# Crystals of space group I-4 that contain sulfur: volume per atom, lattice parameter c, band gap and density

With WC in SIESTA 5.4.2, we calculate the volume per atom, lattice parameter c, band gap and density of 8 crystals of space group I-4 that contain sulfur and list them below.

```
crystal    volume per atom (Å³)    c (Å)  band gap (eV)  density (g/cm³)
InTlAg2S4                24.778  11.5955            0.0            5.555
Cu2HgSnS4                21.159  11.1267            0.0            5.637
MgCu2SnS4                20.600  11.0741            0.4            4.014
Cu2ZnSnS4                19.763  10.8191            0.2            4.615
AlGaAu2S4                21.031  10.6731            0.5            6.108
AlGaCu2S4                18.526  10.5404            1.4            3.944
AlGaAg2S4                21.015  10.4711            1.5            4.353
ZnCu2SiS4                17.696  10.3336            1.8            4.091
```

The band gap and the lattice parameter c mostly move in opposite directions in this table. MgCu2SnS4 and Cu2ZnSnS4 break the tendency. The band gap is larger for MgCu2SnS4 (0.4 eV, against 0.2 eV), while the lattice parameter c is larger for MgCu2SnS4 (11.0741 Å, against 10.8191 Å). As a rule, WC underestimates band gaps compared with measurement.